The table below gives the Fermi velocity and density of states near the Fermi level of 12 crystals of space group P4/mmm, as calculated with rev-vdW-DF2 in CP2K. Structural relaxation had been carried out beforehand with PBEsol.

| crystal | mean Fermi velocity (×10⁵ m/s) | DOS within 0.2 eV of the Fermi level (states/eV per atom) |
|---|---|---|
| Ti2ZnPd | 2.7 | 1.038 |
| TiAl2Cu | 3.8 | 0.538 |
| HfNbN2 | 8.8 | 0.417 |
| Al2Pt | 8.0 | 0.416 |
| Al2Rh | 7.3 | 0.405 |
| HfTiN2 | 7.5 | 0.400 |
| HfGeN2 | 7.2 | 0.357 |
| Al2Ru | 8.5 | 0.352 |
| ZnCd2Pt | 9.7 | 0.342 |
| TaNbC2 | 8.7 | 0.328 |
| Al2Ir | 8.9 | 0.305 |
| CuAu3 | 10.1 | 0.265 |

A tendency can be seen for the density of states near the Fermi level to be lower where the Fermi velocity is higher. An exception is seen with HfNbN2 and HfGeN2: HfNbN2 has the higher Fermi velocity (8.8 ×10⁵ m/s against 7.2 ×10⁵ m/s), yet its density of states near the Fermi level (0.417 states/eV per atom) is higher than that of HfGeN2 (0.357 states/eV per atom). A mean Fermi velocity of 4.7 ×10⁵ m/s is found for the 3 crystals that contain titanium, compared with 8.6 ×10⁵ m/s for the rest. The highest Fermi velocity in the table is found for CuAu3 (10.1 ×10⁵ m/s), and the lowest for Ti2ZnPd (2.7 ×10⁵ m/s).